Calculations with PET-OMat-S in UPET provided the Poisson's ratio, Debye temperature and shear modulus for the 9 crystals that contain indium in the following table.

```
crystal        structure  Poisson's ratio  elastic Debye temperature (K)  shear modulus (GPa)
In4B4Sb5As3         Pmm2           0.3589                         206.91                18.27
ScAl2In3N6            Cm           0.2982                         486.72                65.09
In2AsP              R-3m           0.2981                         249.60                27.82
AlGaIn6N8           P3m1           0.2921                         430.24                63.83
Al3In3Sb2AsP3       Pmm2           0.2766                         285.18                28.66
AlGa3In2P6            Pm           0.2581                         371.66                40.24
Al3Ga3In2N8           Pm           0.2576                         595.54                91.95
AlGaInTe3           C2/m           0.2455                         205.78                21.06
Sc2InN3           I4/mmm           0.2312                         654.65               117.33
```

At 117.33 GPa, the shear modulus of Sc2InN3 is the highest in the table, while In4B4Sb5As3 has the lowest, 18.27 GPa. On the whole, the Debye temperature follows the shear modulus, with a higher shear modulus usually accompanied by a higher Debye temperature. Compared with In4B4Sb5As3, AlGaInTe3 has the higher shear modulus (21.06 GPa against 18.27 GPa), but its Debye temperature, 205.78 K, is lower than the 206.91 K of In4B4Sb5As3. Taking only the 4 crystals that contain nitrogen, the mean shear modulus comes to 84.55 GPa. The remaining crystals give 27.21 GPa.